For 16 crystals of four elements, the band gaps were calculated with PBE0@PBE using GPAW 26.7.0. The results are tabulated below. The crystal structures had been relaxed with PBE before these calculations. The mean atomic mass was added from the formula and did not come from the calculations.

| crystal | band gap (eV) | mean atomic mass (u) |
|---|---|---|
| CaZr2PbO6 (P4/mmm) | 4.911 | 52.57 |
| Al7Sb3As3P (P1) | 2.507 | 57.85 |
| Sr2ZrHfO6 (Pmma) | 6.313 | 54.09 |
| SiGe3Sn2N8 (C2) | 3.062 | 42.53 |
| LiYSeO (P3m1) | 3.286 | 47.70 |
| Cd4PTe2Br (Pmm2) | 1.530 | 101.96 |
| La2ZnP2Te (P-6m2) | 2.596 | 88.79 |
| Cd6TeSe2S3 (P31m) | 2.015 | 88.02 |
| AlGa2As2P (I-4m2) | 2.457 | 57.87 |
| MgZnCdO3 (Imm2) | 2.946 | 41.68 |
| Mg4SiSnO8 (F-43m) | 5.485 | 26.57 |
| Al5GaSb2As4 (P1) | 2.170 | 62.32 |
| SrHf2SnO6 (Amm2) | 5.227 | 65.93 |
| Mg2HfGeO6 (R3) | 6.468 | 39.57 |
| LiYTeO (P3m1) | 1.864 | 59.86 |
| Y2GaInO6 (P-6m2) | 4.427 | 45.83 |

Mg2HfGeO6 came out with the largest band gap (6.468 eV), while Cd4PTe2Br had the smallest band gap (1.530 eV). In most cases, a crystal with a larger band gap showed a lower mean atomic mass. One case ran the other way: Sr2ZrHfO6, with the larger band gap (6.313 eV against 2.946 eV for MgZnCdO3), had a mean atomic mass of 54.09 u, higher than the 41.68 u of MgZnCdO3. For the 3 crystals that contain hafnium, the mean band gap came to 6.003 eV. For the remaining crystals it came to 3.020 eV.